Crystals of space group R3c that contain oxygen and their calculated volume per atom and lattice parameter c

We list 11 crystals of space group R3c that contain oxygen in the table below. Each row shows the volume per atom and lattice parameter c of one crystal. These values were computed with PET-OMAD-S in UPET.

```
crystal  volume per atom (Å³)   c (Å)
ZnGeO3                  9.546  13.072
TiZnO3                 10.186  13.711
AlInO3                 10.217  13.335
LiTaO3                 10.492  13.772
ScGaO3                 10.590  13.749
AlBiO3                 11.021  13.262
GaInO3                 11.057  13.805
ZnSnO3                 11.285  14.020
RuBiO3                 11.755  12.375
NaNbO3                 11.983  13.733
GaBiO3                 12.044  13.682
```

ZnSnO3 has the largest lattice parameter c in the table, at 14.020 Å. RuBiO3 has the smallest, at 12.375 Å. Knowing the lattice parameter c of a crystal here says little about its volume per atom. The mean lattice parameter c is 13.106 Å for the 3 crystals that contain bismuth. It is 13.650 Å for all other crystals.